# Data set on sheets that contain silicon: minimum direct gap and energy above the bulk

For 15 sheets that contain silicon, the minimum direct gap and energy above the bulk were computed with PBE+D3(BJ) using VASP, and the results are collected in the following table.

```
crystal              form  minimum direct gap (eV)  energy above the bulk (J/m²)
SiPbAs2      single layer                    0.277                          0.27
SiPbCS           2 layers                    0.366                          0.24
SiS2             2 layers                    2.050                          0.32
SiGe5AsP5        2 layers                    1.036                          0.51
Mg2SiSe6S    single layer                    0.792                          0.33
MgAu2SiS4    single layer                    1.908                          0.46
SiPbN2       single layer                    1.826                          0.46
SiP2             3 layers                    0.873                          0.47
SiGe5P6          2 layers                    0.973                          0.50
Si3Ge3As2P4      2 layers                    1.192                          0.44
SiP          single layer                    1.869                          0.36
Si3As2O9     single layer                    5.303                          0.44
SiSeS            2 layers                    1.223                          0.39
PtSiTeSe2S   single layer                    1.075                          0.50
SiGe2P3      single layer                    1.781                          0.43
```

Within this set, the minimum direct gap cannot be inferred from the energy above the bulk in any clear way. Of the crystals listed, Si3As2O9 has the largest minimum direct gap, 5.303 eV, and SiPbAs2 has the smallest minimum direct gap, 0.277 eV.